## Calculated band gap and effective electron mass of crystals that contain potassium

We report here the band gap and effective electron mass of 7 crystals that contain potassium. Each value comes from a PBE+D3(BJ) calculation run in Quantum ESPRESSO. These calculations start from structures that had previously been relaxed with PBEsol.

```
crystal,band gap (eV),electron mass (mₑ)
KCl (rock salt),5.266,0.45
KLaSiCO6 (Pmn2_1),3.891,0.62
K4HF3 (P4/mmm),3.768,0.65
K4HI3 (P4/mmm),3.280,0.39
KLaSi2O6 (Pmn2_1),2.857,0.56
RbK3Na4Te4 (P-43m),2.079,0.26
Rb3KNa4Te4 (P-43m),2.005,0.26
```

The effective electron mass and the band gap tend to rise together: a larger effective electron mass usually comes with a larger band gap. Against this trend, K4HF3 has a larger effective electron mass than KCl (0.65 mₑ versus 0.45 mₑ), and still the band gap of K4HF3 is smaller: 3.768 eV against 5.266 eV.

The results here do not indicate whether every crystal listed can be made. Several may exist only on paper.